Calculated values of distance to the site's neighbours and substitution energy for 7 point defects in crystals that contain platinum are given below. All runs used PBE in CP2K 2026.2.

```
crystal,crystal structure,defect,mean distance to neighbours (Å),substitution energy (eV)
YPtBi,half-Heusler,"Sb-doped, cell of 24 atoms",2.875,-0.5
LaPtSb,half-Heusler,"Sn-doped, cell of 24 atoms",2.961,0.7
MnPtSb,half-Heusler,"Pb-doped, cell of 24 atoms",2.782,0.8
HfTaPtSe6,–,"As-doped, sheet, cell of 27 atoms",2.640,0.9
Al3Pt2,P-3m1,"Ni-doped, cell of 30 atoms",2.656,1.1
AlPt,P2_13,"Zn-doped, cell of 32 atoms",2.672,1.2
ZrPtGe,half-Heusler,"Ta-doped, cell of 24 atoms",2.600,2.3
```

The largest distance to the site's neighbours in the table was found for Sn-doped LaPtSb, at 2.961 Å. The smallest distance to the site's neighbours was that of Ta-doped ZrPtGe, at 2.600 Å. The table showed a tendency for the distance to the site's neighbours to be smaller in crystals whose substitution energy was higher. Zn-doped AlPt and As-doped HfTaPtSe6 were one exception. Although Zn-doped AlPt had the higher substitution energy (1.2 eV, against 0.9 eV for As-doped HfTaPtSe6), its distance to the site's neighbours of 2.672 Å was larger than the 2.640 Å of As-doped HfTaPtSe6.

Each defect was neutral, and its energy referred to exchange of atoms with the pure elements.